**Elastic constant C44, minimum optical phonon frequency and density of states near the Fermi level of crystals that contain silver**

For 10 crystals that contain silver I calculated the elastic constant C44, minimum optical phonon frequency and density of states near the Fermi level with PBE, using the unnamed plane-wave code. The results are in the table.

```
crystal              C44 (GPa)  min. optical phonon at Γ (cm⁻¹)  DOS within 0.2 eV of the Fermi level (states/eV per atom)
ZnCu2Ag (Heusler)         56.5                              133                                                       0.30
LaAg3Si2 (P6/mmm)         33.5                               56                                                       0.48
NaSc2AgTe4 (P4/mmm)       17.1                              -49                                                       0.27
In4Ag (I4/mmm)             4.3                               13                                                       0.40
ZnCd2Ag (Heusler)         24.9                               86                                                       0.24
ZnAgPt2 (P4/mmm)          62.7                               67                                                       0.34
Al4CoAg (R-3m)            35.7                               91                                                       0.51
CaLa2CdAg4 (P4/mmm)       13.5                               14                                                       0.80
Li2MgZnAg4 (R-3m)         16.1                               53                                                       0.30
CaAg4Bi2 (R-3m)            4.1                               34                                                       0.18
```

The lowest elastic constant C44 belonged to CaAg4Bi2 (4.1 GPa) and the highest elastic constant C44 to ZnAgPt2 (62.7 GPa). There was a general tendency for a higher elastic constant C44 to go with a higher minimum optical phonon frequency. NaSc2AgTe4 and CaAg4Bi2 did not fit this. The elastic constant C44 of NaSc2AgTe4 was higher (17.1 GPa against 4.1 GPa), but its minimum optical phonon frequency was lower, -49 cm⁻¹ against 34 cm⁻¹. The comparison of ZnAgPt2 with Al4CoAg was one more case that did not follow the trend. The elastic constant C44 was higher for ZnAgPt2, at 62.7 GPa compared with 35.7 GPa for Al4CoAg, yet the minimum optical phonon frequency of ZnAgPt2 was lower, at 67 cm⁻¹ compared with 91 cm⁻¹. Taking only the 4 crystals that contain zinc, I got a mean elastic constant C44 of 40.0 GPa. The others gave a mean of 18.0 GPa. Where the phonon table showed a negative frequency, this was the usual way of writing an imaginary frequency, and it showed that the structure was not stable in this form. Whether all of these crystals can be made was not something the calculations could show, and a few exist only on paper.